The table below lists the defect formation energy, maximum shift of a host atom and outward shift of the neighbours of 14 point defects in crystals that contain selenium, calculated with MACE-MPA-0+D3(BJ) in MACE.

\begin{tabular}{lrrrrr}
\hline
crystal & crystal structure & defect & defect formation energy (eV) & max. shift of a host atom (Å) & mean outward shift of neighbours (Å) \\
\hline
ZrSnSeS3 & P3m1 & Sn vacancy, cell of 23 atoms & 3.69 & 1.136 & 0.020 \\
Zn6Te2SeS3 & Pmm2 & S vacancy (site 1 of 3), cell of 23 atoms & 3.44 & 0.798 & 0.019 \\
ZrSeS & Imma & S vacancy, cell of 23 atoms & 2.68 & 0.319 & 0.252 \\
SnSeS & P3m1 & S vacancy, cell of 26 atoms & 1.83 & 0.534 & 0.100 \\
Zn3Cd2PbSe6 & Cm & Cd vacancy (site 2 of 2), cell of 35 atoms & 1.71 & 0.556 & -0.301 \\
BeSe & wurtzite & Be vacancy, −3\% biaxial strain in the (0001) plane, cell of 35 atoms & 1.63 & 0.139 & -0.103 \\
Sb2Se3 & Pnma & Se vacancy (1-fold site), cell of 39 atoms & 1.17 & 0.459 & -0.457 \\
HfPtSnSe6 & P3m1 & Sn-on-Se antisite (site 5 of 6), cell of 36 atoms & 0.98 & 0.136 & 0.019 \\
Ga4TeSe2S & P3m1 & Te-on-S antisite, cell of 32 atoms & 0.72 & 0.101 & 0.100 \\
InCuSe2 & I-42d & Cu vacancy, cell of 31 atoms & 0.02 & 0.137 & -0.135 \\
Zn2SeS & P-4m2 & S-on-Se antisite, cell of 32 atoms & -0.38 & 0.088 & -0.088 \\
Mo4Se7S & Pm & S-on-Se antisite (site 4 of 7), cell of 24 atoms & -0.40 & 0.026 & -0.022 \\
Mo2SeS3 & P3m1 & S-on-Se antisite, cell of 24 atoms & -0.50 & 0.020 & -0.018 \\
Mo4Te2Se5S & Pm & S-on-Te antisite (site 1 of 2), cell of 24 atoms & -1.16 & 0.069 & -0.053 \\
\hline
\end{tabular}

Taken as a whole, the table shows a tendency for the maximum shift of a host atom to be larger in crystals whose defect formation energy is higher. For the S vacancy in ZrSeS (defect formation energy 2.68 eV, maximum shift of a host atom 0.319 Å) and the Cd vacancy in Zn3Cd2PbSe6 (defect formation energy 1.71 eV, maximum shift of a host atom 0.556 Å), the tendency fails: the higher defect formation energy belongs to the S vacancy in ZrSeS, yet its maximum shift of a host atom is smaller. The maximum shift of a host atom is largest for the Sn vacancy in ZrSnSeS3 and smallest for the S-on-Se antisite in Mo2SeS3, with values of 1.136 Å and 0.020 Å. Averaged over the 3 crystals that contain molybdenum, the maximum shift of a host atom is 0.038 Å, compared with 0.400 Å for the rest. These are neutral defects, and the energies assume that atoms are exchanged with the pure elements.